**Computed median optical transition energy, extinction coefficient at 193 nm, refractive index at 193 nm and onset of strong absorption of crystals that contain magnesium**

We calculated median optical transition energy, extinction coefficient at 193 nm, refractive index at 193 nm and onset of strong absorption for 7 crystals that contain magnesium with WC in Elk, and the results are collected in the table below. All structures used here come from an earlier relaxation with HSE06.

```
crystal     structure  median optical transition energy (eV)  extinction coefficient at 193 nm  refractive index at 193 nm  onset of absorption above 10 per μm (eV)
Mg4ZnHgAs4       P3m1                                   2.77                             2.341                         0.9                                     1.359
MgAs2P2        P2_1/c                                   3.63                             2.646                         1.5                                     1.694
Mg2ZnAs2         P3m1                                   3.31                             2.437                         0.9                                     1.746
Mg2SiSnAs4        I-4                                   3.53                             2.433                         1.2                                     1.807
Mg3ZnSe2S2       Cmm2                                   6.05                             1.622                         2.2                                     3.455
Mg3ZnS4         P-43m                                   6.51                             1.827                         2.1                                     3.812
MgO         rock salt                                  11.23                             0.256                         2.1                                     5.484
```

Crystals that contain arsenic (4 of them) average 1.1 in refractive index at 193 nm, compared with 2.1 for the remainder. In most cases a higher median optical transition energy goes along with a higher refractive index at 193 nm. MgO goes against this: its median optical transition energy is higher than that of Mg3ZnSe2S2 (11.23 eV against 6.05 eV), yet its refractive index at 193 nm is lower (2.1 against 2.2).